### Crystals of space group R3 that contain sulfur: band gaps

For 6 crystals of space group R3 that contain sulfur, the band gaps were calculated with r2SCAN+rVV10 in VASP 6.6.1 and are given below. Before these calculations, all structures were relaxed with r2SCAN+D3(BJ). Unlike the other columns, the mean atomic mass does not come from the calculations but from the formula.

```
crystal	mean atomic mass (u)	band gap (eV)
Sn3Se4S2	81.8	1.13
SnBiPS6	61.2	0.81
TiSn2Se3S3	68.7	0.27
VP2S6	33.9	0.00
VS6N2	30.1	0.00
VSb2S6	54.1	0.00
```

A higher mean atomic mass mostly goes with a larger band gap. TiSn2Se3S3 and SnBiPS6 do not follow this: TiSn2Se3S3 has the higher mean atomic mass (68.7 u against 61.2 u), but its band gap is smaller (0.27 eV against 0.81 eV). Of the entries, 3 contain vanadium. Their mean band gap is 0.00 eV, compared with 0.74 eV for the remainder.